### Crystals of three elements: calculated mean nearest-neighbour distance, formation energy and density

The mean nearest-neighbour distance, formation energy and density of 18 crystals of three elements have been calculated with r2SCAN, using the unnamed code. The results are collected in the following table. The mean atomic mass in the table is not a result of the calculations but follows from the formula.

```
crystal   structure  mean nearest-neighbour distance (Å)  formation energy (eV/atom)  mean atomic mass (u)  density (g/cm³)
AlInBi2        Amm2                                 3.02                      0.1091                139.94             8.19
AgAuSn3          C2                                 2.82                      0.0457                132.19             9.22
ZnIn2Ag     Heusler                                 3.01                      0.1328                100.72             7.98
LaRh2Ge2     I4/mmm                                 2.62                     -0.9694                 98.00             8.71
LiY6In        P-6m2                                 3.39                     -0.0761                 81.90             4.61
HgPb2F6      I4/mmm                                 2.32                     -2.1542                 81.00             8.37
ZrTaC2     I4_1/amd                                 2.26                     -0.9255                 74.05            10.27
Zr4Se5S3         P1                                 2.63                     -1.5678                 71.33             5.27
Li2GaAu       F-43m                                 2.67                     -0.5310                 70.14             7.93
Sc3HfCu8        R3m                                 2.60                     -0.1845                 68.48             7.72
Cd3BN3       P4/mmm                                 1.89                      0.0623                 55.72             6.90
LaYO3           R32                                 2.31                     -3.7176                 55.16             5.71
Al6NiAg3      P-3m1                                 2.54                     -0.1076                 54.42             5.46
TiMoC         I-4m2                                 2.04                     -0.4729                 51.94             6.68
CsSb4F13        I-4                                 2.04                     -2.5895                 48.16             4.59
Ca3GeS        Pm-3m                                 2.83                     -1.0955                 44.98             2.61
MgHfF6          R-3                                 1.98                     -3.9954                 39.60             4.19
Sc2GeO5        C2/c                                 1.87                     -3.1277                 30.32             3.97
```

Of all entries, LiY6In has the largest mean nearest-neighbour distance, at 3.39 Å, while Sc2GeO5 has the smallest, at 1.87 Å. A tendency is seen for the mean atomic mass to rise with the mean nearest-neighbour distance: a larger mean nearest-neighbour distance mostly goes with a higher mean atomic mass. An exception is found in Ca3GeS and ZrTaC2: the mean nearest-neighbour distance of Ca3GeS is larger (2.83 Å against 2.26 Å), yet its mean atomic mass is lower (44.98 u against 74.05 u). Although AgAuSn3 and Ca3GeS have almost equal mean nearest-neighbour distances (2.82 Å and 2.83 Å), their mean atomic masses are clearly different, at 132.19 u and 44.98 u.